### Surface energy and work function of films that contain silver

The table lists surface energy and work function for 7 films that contain silver, calculated with PBE in GPAW.

```
crystal	crystal structure	film	surface energy (J/m²)	work function (eV)
Al3NiAg2(110)	P4/mmm	4.2 Å	1.0	4.3
NiAg3(111)	Cu3Au type	9.2 Å	0.9	4.6
Zn3CuAg(11-20)	P3m1	4.2 Å	0.7	4.0
InAg3(111)	Cu3Au type	7.3 Å	0.6	4.4
Ag2F(11-20)	CdI2 type	7.6 Å	0.6	4.4
CuAgS2(010)	P2_1/c	7.2 Å	0.5	5.2
AgBiAsI(11-20)	P3m1	6.4 Å	0.3	4.8
```

On the whole, work function runs against surface energy: the higher the surface energy, the smaller the work function, with exceptions. NiAg3(111) and InAg3(111) go against this: NiAg3(111) has the higher surface energy (0.9 J/m² against 0.6 J/m²) but the larger work function (4.6 eV against 4.4 eV). Work function is largest for CuAgS2(010) (5.2 eV) and smallest for Zn3CuAg(11-20) (4.0 eV).